For this exercise we took 10 crystals of space group Cc that contain carbon and calculated their lattice parameter b and density with MACE-MPA-0, using MACE 0.3.16. The results are in the table.

| crystal | b (Å) | density (g/cm³) |
|---|---|---|
| Ge2CSO | 6.37 | 3.84 |
| Al2Ga2CO4 | 8.72 | 3.76 |
| GeTe4C | 9.41 | 4.96 |
| GeSe4C | 9.14 | 3.87 |
| GeCO4 | 7.61 | 3.14 |
| SiC2N4 | 8.93 | 3.35 |
| CO2 | 7.10 | 2.93 |
| SiCO4 | 7.82 | 2.59 |
| SiGeCSO | 6.33 | 3.11 |
| Si2CSO | 6.21 | 2.42 |

When we sorted the crystals by density, the lattice parameter b mostly rose along with it: where the density was higher, the lattice parameter b was usually larger too. The trend breaks for Ge2CSO and SiCO4. Although the density of Ge2CSO is higher (3.84 g/cm³, compared with 2.59 g/cm³ for SiCO4), the lattice parameter b of Ge2CSO is smaller (6.37 Å, compared with 7.82 Å). The density was highest for GeTe4C at 4.96 g/cm³ and lowest for Si2CSO at 2.42 g/cm³.